Results for point defects in crystals that contain oxygen: defect formation energy, maximum shift of a host atom and outward shift of the neighbours

The defect formation energy, maximum shift of a host atom and outward shift of the neighbours of 6 point defects in crystals that contain oxygen were computed in SevenNet at the SevenNet-l3i5 level and are listed here.

```
crystal    crystal structure                                                                        defect  defect formation energy (eV)  max. shift of a host atom (Å)  mean outward shift of neighbours (Å)
IrRuO4                  Cmmm  Ru-on-Ir antisite, −1.5% biaxial strain in the (100) plane, cell of 24 atoms                        −0.597                           0.02                                −0.016
Mg2BiO4               spinel                                                  Bi vacancy, cell of 27 atoms                         6.553                           0.20                                 0.199
AlGaIn2O6                 R3                                           In-on-Al antisite, cell of 40 atoms                         4.030                           0.21                                 0.174
SiO2                    C2/c                                     O vacancy (site 5 of 5), cell of 23 atoms                         5.723                           0.39                                −0.279
Al3GaO6                   R3                                     O vacancy (site 2 of 2), cell of 39 atoms                         6.968                           0.53                                −0.031
SrCaTi2O6              I-42m                                           Ti-on-Ca antisite, cell of 40 atoms                         2.574                           0.56                                −0.094
```

Of all entries, the Ti-on-Ca antisite in SrCaTi2O6 reaches the largest maximum shift of a host atom (0.56 Å) and the Ru-on-Ir antisite in IrRuO4 the smallest (0.02 Å). As the outward shift of the neighbours increases, the maximum shift of a host atom mostly decreases. Compare the Bi vacancy in Mg2BiO4 with the Ru-on-Ir antisite in IrRuO4: the outward shift of the neighbours is 0.199 Å against −0.016 Å, while the maximum shift of a host atom is 0.20 Å against 0.02 Å, so the Bi vacancy in Mg2BiO4 has the larger maximum shift of a host atom despite the larger outward shift of the neighbours.

All defects are neutral, with energies given for atoms exchanged with the pure elements.